Listed here are 9 crystals of space group Pmmm that contain platinum with their transverse speed of sound, Poisson's ratio and volume per atom, all calculated at the PET-OMat-S level using UPET 0.3.1.

| crystal | transverse speed of sound (km/s) | Poisson's ratio | volume per atom (Å³) |
|---|---|---|---|
| CoNiPt2 | 2.442 | 0.29 | 13.4 |
| Al4NiPt2Ru | 2.510 | 0.34 | 13.7 |
| Fe2Ni2Pt3Ir | 2.519 | 0.22 | 13.5 |
| FeNi2Pt | 2.547 | 0.31 | 12.4 |
| NiPtIr2 | 2.550 | 0.31 | 13.9 |
| Co2NiPt | 2.736 | 0.28 | 12.2 |
| CoNiPtRu | 2.771 | 0.29 | 12.9 |
| Fe3CoNi5Pt3 | 2.932 | 0.24 | 12.1 |
| Mn2FePt | 3.230 | 0.19 | 11.9 |

The volume per atom ranges from 11.9 Å³ for Mn2FePt to 13.9 Å³ for NiPtIr2. On the whole, the transverse speed of sound is lower where the volume per atom is larger. One exception is NiPtIr2, whose volume per atom of 13.9 Å³ is larger than the 13.4 Å³ of CoNiPt2, whilst its transverse speed of sound, 2.550 km/s, is higher than 2.442 km/s.